Listed below are the electron affinity and mean nearest-neighbour distance of 8 films that contain germanium, as calculated in Quantum ESPRESSO with PBE.

```
crystal            crystal structure    film  electron affinity (eV)  mean nearest-neighbour distance (Å)
SiGeN2O(100)                    P2_1  14.5 Å                    3.86                                 1.70
TiPtSiGe(100)                 Pmn2_1   3.6 Å                    4.04                                 2.41
HfGeO4(100)                    I-4m2   7.7 Å                    4.05                                 1.88
Zr2Pt2SiGe(11-20)                R3m   4.4 Å                    3.83                                 2.54
SiGeO4(010)                   P2_1/c   6.6 Å                    5.56                                 1.77
GeSnO4(010)                   P2_1/c   9.4 Å                    6.50                                 1.91
Ge3C(11-20)                      R3m   7.3 Å                    4.19                                 2.10
MgGeN2(100)                   Pna2_1  11.1 Å                    3.55                                 1.88
```

The mean nearest-neighbour distance does not appear to follow the electron affinity in any consistent way across this set of crystals. Of the crystals in the table, Zr2Pt2SiGe(11-20) has the largest mean nearest-neighbour distance (2.54 Å) and SiGeN2O(100) the smallest (1.70 Å). SiGeN2O(100) and Zr2Pt2SiGe(11-20) have nearly the same electron affinity (3.86 eV and 3.83 eV), yet their mean nearest-neighbour distance differs clearly (1.70 Å against 2.54 Å).